## Maximum zone-centre phonon frequency without LO shift, minimum optical phonon frequency and density of crystals that contain silicon

Using GPAW, the maximum zone-centre phonon frequency without LO shift, minimum optical phonon frequency and density of the 6 crystals that contain silicon collected in this table were computed with SCAN.

| crystal | max. phonon at Γ, no LO shift (cm⁻¹) | min. optical phonon at Γ (cm⁻¹) | density (g/cm³) |
|---|---|---|---|
| Si3Ge (R3m) | 504 | 88 | 3.15 |
| Hf2Si2SeS (P4mm) | 340 | 95 | 8.41 |
| SiGe (Pmma) | 493 | 116 | 3.92 |
| HfNiSi (half-Heusler) | 311 | 248 | 9.38 |
| RuSi2 (fluorite) | 273 | 271 | 5.87 |
| CoSi2 (fluorite) | 345 | 327 | 5.10 |

Crystals with a higher maximum zone-centre phonon frequency without LO shift tend to have a lower density. This does not hold for Hf2Si2SeS compared with RuSi2. With a higher maximum zone-centre phonon frequency without LO shift, 340 cm⁻¹ versus 273 cm⁻¹, Hf2Si2SeS nonetheless has a higher density, 8.41 g/cm³ versus 5.87 g/cm³.

Close agreement in maximum zone-centre phonon frequency without LO shift between Hf2Si2SeS (340 cm⁻¹) and CoSi2 (345 cm⁻¹) is not matched by their density, which is 8.41 g/cm³ and 5.10 g/cm³. The lowest density is found for Si3Ge (3.15 g/cm³), the highest density for HfNiSi (9.38 g/cm³).